# Computed values: band gap, mean nearest-neighbour distance and formation energy of crystals of space group Fddd

This table holds calculated band gap, mean nearest-neighbour distance and formation energy for 13 crystals of space group Fddd. The method was PBE, run in VASP. Mean atomic mass depends only on the formula. It is not a result of the calculations.

```
crystal	band gap (eV)	mean nearest-neighbour distance (Å)	formation energy (eV/atom)	mean atomic mass (u)
SiO2	5.59	1.62	-2.795	20
CsC8	0.00	1.65	-0.172	25
Na2SeO4	3.33	1.88	-1.367	27
MgNi2O4	0.00	1.93	-1.325	29
TiSi2	0.00	2.54	-0.556	35
SrMn2O4	1.75	1.98	-2.053	37
K2VAgS4	1.31	2.51	-0.958	46
K2NbAgS4	2.16	2.61	-1.022	51
Mn2HgO4	0.32	1.98	-1.276	53
K2TaAgS4	2.49	2.61	-1.041	62
Rb2Pd3S4	1.25	2.64	-0.743	69
K2Ag2GeSe4	1.09	2.66	-0.641	76
HfSi2	0.00	2.64	-0.509	78
```

Crystals with a larger mean nearest-neighbour distance mostly have a higher mean atomic mass as well. TiSi2 and Mn2HgO4 break the tendency. With 2.54 Å, the mean nearest-neighbour distance of TiSi2 is larger than the 1.98 Å of Mn2HgO4. Its mean atomic mass, 35 u, is lower than the 53 u of Mn2HgO4. K2Ag2GeSe4 has the largest mean nearest-neighbour distance in the table, at 2.66 Å. SiO2 has the smallest, at 1.62 Å. The mean nearest-neighbour distance is almost equal for K2NbAgS4 (2.61 Å) and HfSi2 (2.64 Å). The mean atomic mass is not: 51 u for K2NbAgS4, 78 u for HfSi2.